The table below lists the formation energy, minimum optical phonon frequency and density of 16 crystals that contain indium, all calculated at the PET-MAD-S 1.6 level with UPET.

```
crystal	structure	formation energy (eV/atom)	min. optical phonon at Γ (cm⁻¹)	density (g/cm³)
InPS2	P-6m2	0.155	-33	4.3
GaIn3Sb3N	Pmm2	0.064	-167	6.0
In4B3P7	R3m	0.025	32	4.4
Al3In2Sb4N	R3m	-0.044	-185	4.9
InSbS2	P-6m2	-0.054	-50	4.8
In5BN6	Cm	-0.065	-477	6.7
In2GeTe4	I-4m2	-0.188	-105	6.3
YGa2InN4	I-4m2	-0.497	-264	7.1
In2AuCl3	P-3m1	-0.560	-78	5.3
Mg2InN	Cmcm	-0.574	26	4.4
GaInS2	I222	-0.576	-54	4.4
YAl2InN4	Cmmm	-0.861	-250	5.8
Be2InCuS4	I-42m	-0.922	106	3.8
NaInS2	I-42d	-1.097	85	3.2
ScAl2InN4	P3m1	-1.224	89	4.4
Na2AlInCl6	P4/mmm	-1.416	-130	2.4
```

Of the crystals in the table, Be2InCuS4 has the highest minimum optical phonon frequency, at 106 cm⁻¹, and In5BN6 the lowest, at −477 cm⁻¹. Taken as a whole, the table shows the minimum optical phonon frequency decreasing as the density increases, albeit not in every case. Compare In4B3P7 with Na2AlInCl6: the density is higher for In4B3P7 (4.4 g/cm³, against 2.4 g/cm³), whereas the minimum optical phonon frequency is higher (32 cm⁻¹, against −130 cm⁻¹). The tendency is also broken by In2GeTe4 and Al3In2Sb4N. Of the two, In2GeTe4 has the higher density, 6.3 g/cm³ as against 4.9 g/cm³, while its minimum optical phonon frequency (−105 cm⁻¹) is nonetheless higher than that of Al3In2Sb4N (−185 cm⁻¹). Those crystals that contain nitrogen, 7 in number, average −175 cm⁻¹ in minimum optical phonon frequency, whereas the rest average −25 cm⁻¹. As is customary, imaginary phonon frequencies appear in the table as negative numbers. Any such value indicates that the structure in question is not stable as it stands.